The values in the table were not taken from experiment but calculated with r2SCAN in VASP 6.6.1: they gave the outward shift of the neighbours and maximum shift of a host atom of 14 point defects in crystals that contain tellurium.

| crystal | crystal structure | defect | mean outward shift of neighbours (Å) | max. shift of a host atom (Å) |
|---|---|---|---|---|
| ReMoTe2S2 | Imm2 | Te-on-S antisite (next to 2 Mo and 1 Re), cell of 24 atoms | 0.043 | 0.1 |
| PbBi2Te4 | – | Bi-on-Pb antisite, sheet, cell of 28 atoms | −0.049 | 0.1 |
| CdSn2Te3 | P-3m1 | Sn-on-Cd antisite, cell of 24 atoms | 0.062 | 0.1 |
| Pb4TeSe2S | C2/m | S vacancy, cell of 31 atoms | −0.007 | 0.1 |
| Sr2NiTeO6 | I4/m | Sr vacancy, cell of 29 atoms | 0.071 | 0.2 |
| AgAuTe4 | P2/c | Ag vacancy, cell of 23 atoms | −0.063 | 0.2 |
| Pb3TeSe2 | P2/m | Pb vacancy (site 4 of 4), cell of 23 atoms | 0.068 | 0.2 |
| HgPb3Te3Se | Amm2 | Pb-on-Se antisite, cell of 32 atoms | 0.121 | 0.3 |
| HgPbTeS | R3m | Pb-on-Hg antisite, cell of 32 atoms | 0.120 | 0.3 |
| Ge7Te6Se | R3 | Ge-on-Te antisite (site 2 of 2), cell of 28 atoms | −0.215 | 0.3 |
| Cd2TeSe | R3m | Cd vacancy (next to 1 Se and 3 Te), cell of 27 atoms | −0.303 | 0.3 |
| Tl5Te3 | I4/mcm | Tl-on-Te antisite (8-fold site), cell of 32 atoms | 0.155 | 0.4 |
| Ge3Sb2Te3Se3 | Cm | Sb vacancy (6-fold site), cell of 32 atoms | 0.057 | 0.4 |
| HfSnTe4 | Imma | Hf vacancy, cell of 23 atoms | −0.117 | 1.7 |

Sorting the crystals by outward shift of the neighbours left their maximum shift of a host atom values in no recognisable order. In this set, the outward shift of the neighbours ranged from −0.303 Å for the Cd vacancy in Cd2TeSe to 0.155 Å for the Tl-on-Te antisite in Tl5Te3.